## Results for films with (11-20) faces: band gap, density of states near the Fermi level and surface energy

The table lists the band gap, density of states near the Fermi level and surface energy of 11 films with (11-20) faces, calculated with PBEsol in Quantum ESPRESSO 7.5.

| crystal | crystal structure | film | band gap (eV) | DOS within 0.2 eV of the Fermi level (states/eV per atom) | surface energy (J/m²) |
|---|---|---|---|---|---|
| Al2CS(11-20) | R3m | 5.1 Å | 0.00 | 0.2 | 0.96 |
| YSc2(11-20) | R-3m | 6.7 Å | 0.00 | 2.0 | 1.23 |
| AuPt(11-20) | R-3m | 7.0 Å | 0.00 | 0.9 | 1.83 |
| FeNi(11-20) | R-3m | 8.7 Å | 0.00 | 1.0 | 2.65 |
| HfTaN2(11-20) | P-6m2 | 9.0 Å | 0.00 | 0.5 | 2.72 |
| Ti2CO(11-20) | R-3m | 7.5 Å | 0.00 | 0.5 | 2.91 |
| V2AlC(11-20) | P6_3/mmc | 4.3 Å | 0.00 | 0.5 | 3.01 |
| Ti2C(11-20) | R-3m | 7.6 Å | 0.00 | 1.0 | 3.19 |
| WMoN(11-20) | R3m | 7.2 Å | 0.00 | 0.8 | 3.20 |
| TaNb2N3(11-20) | P-6m2 | 7.3 Å | 0.00 | 0.6 | 3.29 |
| Nb4C3(11-20) | R3m | 7.8 Å | 0.00 | 0.7 | 3.46 |

Knowing the density of states near the Fermi level of a crystal here says little about its surface energy. The surface energy ranges from 0.96 J/m² for Al2CS(11-20) to 3.46 J/m² for Nb4C3(11-20).